# Calculated band gap and estimated Vickers hardness of crystals that contain carbon

Calculations with r2SCAN, run in GPAW, provide the band gap and estimated Vickers hardness of the 10 crystals that contain carbon below.

```
crystal            band gap (eV)  estimated Vickers hardness (GPa)
GeC (wurtzite)              2.71                             24.77
GeC (zinc blende)           1.91                             24.39
SiC (zinc blende)           1.75                             30.40
Si3C5 (P-43m)               1.71                             35.01
SnC7 (P-43m)                1.61                             31.06
Si2SnC3 (P6_3mc)            1.38                             21.73
Si3Ge2C (Cmc2_1)            1.08                             13.15
Si2Ge5C (P-42m)             0.00                             10.07
Ge5C3 (P-43m)               0.00                             16.30
Ge3C (P-4m2)                0.00                             11.62
```

The table places Si3C5 at the top in estimated Vickers hardness with 35.01 GPa and Si2Ge5C at the bottom with 10.07 GPa. As a rule, the estimated Vickers hardness is higher where the band gap is larger, with some exceptions.

GeC (wurtzite) runs against this trend. Its band gap is larger than that of Si3C5 (2.71 eV against 1.71 eV), yet its estimated Vickers hardness is lower (24.77 GPa against 35.01 GPa). Among the crystals that contain germanium, 6 in number, the estimated Vickers hardness averages 16.72 GPa. Among the rest it averages 29.55 GPa.